Mean nearest-neighbour distance and band gap across sheets that contain tellurium

The following table covers 6 sheets that contain tellurium and gives their mean nearest-neighbour distance and band gap as calculated with PBEsol in SIESTA 5.4.2.

| crystal | mean nearest-neighbour distance (Å) | band gap (eV) |
|---|---|---|
| HfSnTe2SeS | 2.6943 | 0.00 |
| WMoTe3Se | 2.6440 | 1.15 |
| In6Te3SeS2 | 2.6625 | 1.50 |
| Ga2In2TeS3 | 2.4649 | 1.26 |
| NbWTe4 | 2.7550 | 0.00 |
| ZrTe2 | 2.8945 | 0.00 |

In general, where the mean nearest-neighbour distance is larger, the band gap is smaller. The trend fails for In6Te3SeS2 against WMoTe3Se: In6Te3SeS2 leads in mean nearest-neighbour distance (2.6625 Å against 2.6440 Å), but its band gap is larger (1.50 eV against 1.15 eV).